## Table of formation energy, volume per atom and elastic constant C12 for crystals that contain indium

Listed below are 15 crystals that contain indium with their formation energy, volume per atom and elastic constant C12, as obtained from SevenNet-0 calculations in SevenNet 0.13.0. The mean atomic mass is not a calculated result but follows directly from the chemical formula.

\begin{tabular}{lrrrr}
\hline
crystal & mean atomic mass (u) & formation energy (eV/atom) & volume per atom (Å³) & C12 (GPa) \\
\hline
InAgAuPd (P3m1) & 131.5 & -0.13 & 21.3 & 85.3 \\
Ba3InO (Pm-3m) & 108.6 & -1.30 & 34.1 & 32.2 \\
In2CuAg (P3m1) & 100.3 & 0.11 & 20.6 & 50.9 \\
In2Ni (I4/mmm) & 96.1 & -0.08 & 19.0 & 83.0 \\
LaIn2SiGe (I4mm) & 93.9 & -0.33 & 24.7 & 57.4 \\
ZnInNiAs (P3m1) & 78.5 & -0.17 & 17.9 & 80.2 \\
Zr3HfAlInN2 (P3m1) & 77.7 & -1.10 & 17.0 & 98.4 \\
AlGaInAs3 (P3m1) & 72.7 & -0.34 & 25.6 & 38.2 \\
Al2In2Sb2PN (P3m1) & 71.5 & -0.09 & 25.4 & 50.7 \\
AlInAsP (P3m1) & 61.9 & -0.37 & 24.8 & 50.5 \\
Li6In5Sn (P3m1) & 61.2 & -0.28 & 20.9 & 30.6 \\
YInO3 (R32) & 50.3 & -2.56 & 14.2 & 125.8 \\
YGa2InN4 (P-42m) & 49.9 & -0.50 & 14.5 & 101.9 \\
Rb2ScInF6 (Fm-3m) & 44.5 & -3.04 & 20.3 & 18.9 \\
AlInO3 (R3) & 38.0 & -2.19 & 11.2 & 124.7 \\
\hline
\end{tabular}

Among the listed crystals, the elastic constant C12 of YInO3 is highest and that of Rb2ScInF6 is lowest, with 125.8 GPa and 18.9 GPa respectively. A tendency is seen for the elastic constant C12 to be lower where the volume per atom is larger.

One deviation is found for Al2In2Sb2PN and Rb2ScInF6. The volume per atom is 25.4 Å³ for Al2In2Sb2PN and 20.3 Å³ for Rb2ScInF6, while the elastic constant C12 is 50.7 GPa and 18.9 GPa, so the elastic constant C12 of Al2In2Sb2PN is higher despite its larger volume per atom. Likewise, a larger volume per atom is obtained for AlInAsP than for Li6In5Sn (24.8 Å³ against 20.9 Å³), while the elastic constant C12 of AlInAsP, at 50.5 GPa, is higher than the 30.6 GPa computed for Li6In5Sn. The 3 crystals that contain oxygen have a mean elastic constant C12 of 94.2 GPa, the remaining ones a mean of 62.2 GPa.